### Crystals of space group P4mm compared by formation energy, c-axis phonon-limited resistivity at 300 K and volume per atom

Here are 12 crystals of space group P4mm, each with its formation energy, c-axis phonon-limited resistivity at 300 K and volume per atom. None of these numbers is measured. They come from r2SCAN calculations that I ran in the unnamed code.

| crystal | formation energy (eV/atom) | c-axis phonon-limited resistivity at 300 K (μΩ cm) | volume per atom (Å³) |
|---|---|---|---|
| TiTaAlW | −0.2493 | 61 | 16.4 |
| TiTaMo2 | −0.0833 | 27 | 16.3 |
| ZrTaV2Ge2 | −0.5926 | 55 | 15.9 |
| HfTaV2Ge2 | −0.5685 | 53 | 15.7 |
| TiMoGe2 | −0.2774 | 59 | 15.5 |
| TiTaV2Ge2 | −0.5481 | 48 | 15.0 |
| NbWSi3Ge | −0.2944 | 48 | 14.4 |
| W2Si3Ge | −0.1842 | 10 | 13.8 |
| WMoSi3Ge | −0.2794 | 11 | 13.8 |
| Al3PtRhRu | −1.0299 | 7 | 13.5 |
| Al3NiRhRu | −0.8858 | 8 | 12.8 |
| Nb2W2CN | −0.6167 | 40 | 12.7 |

The highest c-axis phonon-limited resistivity at 300 K in the table belongs to TiTaAlW, at 61 μΩ cm, and the lowest to Al3PtRhRu, at 7 μΩ cm. Crystals with a larger volume per atom mostly turn out to have a higher c-axis phonon-limited resistivity at 300 K as well. TiTaMo2 and TiMoGe2 break the pattern. With 16.3 Å³, TiTaMo2 has the larger volume per atom (against 15.5 Å³ for TiMoGe2), while its c-axis phonon-limited resistivity at 300 K of 27 μΩ cm is lower than the 59 μΩ cm of TiMoGe2. W2Si3Ge and Nb2W2CN also go against the trend. With 13.8 Å³, the volume per atom of W2Si3Ge is larger than the 12.7 Å³ of Nb2W2CN, but its c-axis phonon-limited resistivity at 300 K is lower, at 10 μΩ cm compared with 40 μΩ cm. TiTaAlW and TiTaMo2 have almost the same volume per atom, 16.4 Å³ and 16.3 Å³, but clearly different c-axis phonon-limited resistivities at 300 K: 61 μΩ cm and 27 μΩ cm.